Table of densities of states near the Fermi level for crystals that contain carbon

We now look at 17 crystals that contain carbon. Their densities of states near the Fermi level, as given below, come from r2SCAN calculations carried out in the unnamed plane-wave code. Before these calculations, the structures were relaxed with a different method, PBEsol. The mean atomic mass follows from the formula and does not depend on the calculations.

| crystal | structure | mean atomic mass (u) | DOS within 0.2 eV of the Fermi level (states/eV per atom) |
|---|---|---|---|
| HfTa4C5 | C2/m | 96.23 | 0.26 |
| Si4GeC | P3m1 | 32.83 | 0.12 |
| Mg2Co3Ni3C2 | P-4m2 | 42.55 | 0.55 |
| Ta2Nb3CN4 | I4/mmm | 70.87 | 0.39 |
| Zr2InC | P6_3/mmc | 77.32 | 0.26 |
| Si2GeC | Pmn2_1 | 35.20 | 0.11 |
| TiTaV2C4 | C2/m | 47.34 | 0.42 |
| LuFeBC | P4mm | 63.41 | 0.47 |
| Si4Ge3SnC2 | Cm | 47.30 | 0.05 |
| SnC7 | Cm | 25.35 | 0.20 |
| Sc3RuC4 | Immm | 35.50 | 0.32 |
| CrMoC2S2 | P2/m | 39.35 | 0.45 |
| Ti3MoCN3 | Amm2 | 36.70 | 0.32 |
| HfTaNbC3 | P3m1 | 81.40 | 0.26 |
| Ta2WCN2 | Amm2 | 97.63 | 0.04 |
| HfWSiC | R3m | 100.61 | 0.35 |
| TiAlMoC | P-3m1 | 45.70 | 0.29 |

We find no clear connection between the mean atomic mass and the density of states near the Fermi level in these crystals.